**Calculated ionisation energy, band gap, electron affinity and mean nearest-neighbour distance for films that contain gallium**

The following table gives the ionisation energy, band gap, electron affinity and mean nearest-neighbour distance for 11 films that contain gallium. These values come from PBE calculations carried out in VASP 6.6.1.

```
crystal              crystal structure                   film  ionisation energy (eV)  band gap (eV)  electron affinity (eV)  mean nearest-neighbour distance (Å)
GaIn3Sb4(010)                       Cm                 11.5 Å                   4.529            0.5                    4.04                                 2.78
GaInBiAs(11-20)                    R3m                  8.9 Å                   4.431            0.5                    3.94                                 2.60
Al2Ga2BiSb2P(11-20)                  –  9 Å, P at the surface                   4.752            0.6                    4.15                                 2.55
GaAs(110)                  zinc blende                  6.1 Å                   5.005            0.4                    4.65                                 2.48
Al4GaAsP4(010)                      Cm                  5.9 Å                   5.513            0.4                    5.07                                 2.37
GaCuSeS(010)                        Cc                  3.9 Å                   5.654            2.0                    3.68                                 2.27
BaLaGaO4(100)                     I4mm                  9.9 Å                   4.358            2.0                    2.31                                 2.14
Ga2In2AsPN2(11-20)                   –  8 Å, P at the surface                   5.227            0.6                    4.64                                 2.08
AlGa2P2N(010)                       Cm                  7.3 Å                   5.526            1.7                    3.79                                 2.05
ScGaO3(11-20)                      R-3                  5.2 Å                   6.520            2.8                    3.72                                 1.94
Ga3AlN4(010)                        Cm                  8.0 Å                   5.738            1.8                    3.93                                 1.89
```

Values of the mean nearest-neighbour distance lie between 1.89 Å, for Ga3AlN4(010), and 2.78 Å, for GaIn3Sb4(010). A larger mean nearest-neighbour distance is, in most cases, accompanied by a lower ionisation energy. Al2Ga2BiSb2P(11-20) departs from this trend. Its mean nearest-neighbour distance is larger than that of BaLaGaO4(100) (2.55 Å against 2.14 Å), yet its ionisation energy is higher (4.752 eV against 4.358 eV).